# Computed formation energy and density for a set of crystals that contain phosphorus

We calculated the formation energy and density of 11 crystals that contain phosphorus at the PBEsol level with VASP. The values are listed in the table below. We note that the mean atomic mass follows from the composition and was not computed.

```
crystal           formation energy (eV/atom)  mean atomic mass (u)  density (g/cm³)
CdSiSbP (R3m)                         0.2412                 73.31              4.8
WP (wurtzite)                         0.0714                107.41             11.2
InBP2 (P-4m2)                         0.0510                 46.89              4.4
V3Al3P8 (P-6)                        −0.0738                 34.40              2.9
LiPbP (P4_2/mmc)                     −0.1257                 81.70              5.4
KCd4P3 (R-3m)                        −0.1733                 72.71              5.1
Al2In3Sb2P3 (Cm)                     −0.1976                 73.49              4.6
Ge2PNO (Cc)                          −0.4387                 41.25              4.2
Al4InP4N (R3m)                       −0.4406                 36.07              3.1
Ca3SbPO8 (R3m)                       −2.5112                 30.84              3.9
Al2PO5 (P-1)                         −2.5936                 20.62              3.5
```

The values of formation energy span the interval between −2.5936 eV/atom, for Al2PO5, and 0.2412 eV/atom, for CdSiSbP. There is a broad tendency for the formation energy to increase with the mean atomic mass: entries with a higher mean atomic mass mostly show a higher formation energy. A comparison of Al2In3Sb2P3 and InBP2 runs against this tendency. Al2In3Sb2P3 has the higher mean atomic mass of the two (73.49 u against 46.89 u), while its formation energy (−0.1976 eV/atom) is lower than that of InBP2 (0.0510 eV/atom). The mean formation energy is −1.8478 eV/atom for the 3 crystals that contain oxygen and −0.0809 eV/atom for those that do not. Whether each of these crystals can actually be prepared is not addressed by the calculations, and several exist only as theoretical structures.